## Nitrogen interstitials in crystals that contain nitrogen: defect formation energy and gap between filled and empty levels

Below are 10 nitrogen interstitials in crystals that contain nitrogen with their defect formation energy and gap between filled and empty levels, all calculated with r2SCAN using VASP.

```
crystal     crystal structure                            defect  defect formation energy (eV)  gap between filled and empty levels (eV)
AlN               zinc blende  N interstitial, cell of 33 atoms                           8.8                                     0.871
Ge2SiN4                 I-42d  N interstitial, cell of 29 atoms                           4.5                                     0.849
Si2Ge3SnN8                 Pm  N interstitial, cell of 29 atoms                           4.3                                     1.440
YSc3AlN5                  R3m  N interstitial, cell of 31 atoms                           2.8                                     0.000
Hf2N2O                 I4/mmm  N interstitial, cell of 26 atoms                           2.8                                     1.222
ScInN2                     Cm  N interstitial, cell of 37 atoms                           2.7                                     0.683
Na3BN2                 P2_1/c  N interstitial, cell of 25 atoms                           2.4                                     1.316
NaNO3                    R-3c  N interstitial, cell of 31 atoms                           2.4                                     1.351
Ti5SiN8                   I-4  N interstitial, cell of 29 atoms                           1.9                                     0.411
SrMg2N2                  P4mm  N interstitial, cell of 31 atoms                           0.7                                     0.752
```

Of these, the N interstitial in AlN has the highest defect formation energy (8.8 eV) and the N interstitial in SrMg2N2 the lowest defect formation energy (0.7 eV). Sorting by defect formation energy does not sort the crystals by gap between filled and empty levels in any clear way.

Each defect is neutral, and its energy is taken for atoms exchanged with the pure elements.